Here we summarize r2SCAN calculations in VASP of the density of states near the Fermi level and work function for 18 films with (001) faces. Structure relaxation had been done separately, with PBE.

\begin{tabular}{lrrrr}
\hline
crystal & crystal structure & film & DOS within 0.2 eV of the Fermi level (states/eV per atom) & work function (eV) \\
\hline
PdBi2(001) & C2/m & 5.6 Å & 0.528 & 4.23 \\
Cu4Pt(001) & Immm & 19.7 Å & 0.371 & 4.38 \\
TiSi2(001) & Fddd & 10.7 Å & 0.538 & 3.66 \\
Au(001) & bcc & 11.6 Å & 0.271 & 4.94 \\
ZrTa2C3(001) & Immm & 4.8 Å & 0.598 & 4.26 \\
NaHg(001) & – & 8 Å, Hg at the surface & 0.441 & 2.90 \\
CoIrSiGe(001) & P2\_1 & 9.6 Å & 0.712 & 4.76 \\
ZrSi2(001) & Cmcm & 9.2 Å & 0.367 & 4.37 \\
PtW(001) & Pmma & 5.0 Å & 0.694 & 5.11 \\
Nb(001) & bcc & 21.5 Å & 1.262 & 3.53 \\
Pt(001) & fcc & 15.9 Å & 1.871 & 5.76 \\
TaW2(001) & Fmmm & 6.8 Å & 0.846 & 4.96 \\
ScAu2(001) & I4/mmm & 13.2 Å & 0.693 & 4.78 \\
Al3Ag2(001) & C2/m & 15.0 Å & 0.374 & 4.36 \\
W2MoSi6(001) & Immm & 19.4 Å & 0.319 & 5.00 \\
Ni3Sn4(001) & C2/m & 10.2 Å & 0.576 & 4.38 \\
CuF2(001) & P2\_1/c & 7.0 Å & 0.635 & 7.53 \\
PdSe2(001) & Pa-3 & 12.5 Å & 0.419 & 5.05 \\
\hline
\end{tabular}

Of all the crystals listed, Pt(001) has the highest density of states near the Fermi level (1.871 states/eV per atom) and Au(001) the lowest (0.271 states/eV per atom). Sorting the crystals by work function does not put them in any recognizable order of density of states near the Fermi level. Crystals that contain platinum, 3 in this table, average 0.979 states/eV per atom in density of states near the Fermi level, while the others average 0.572 states/eV per atom.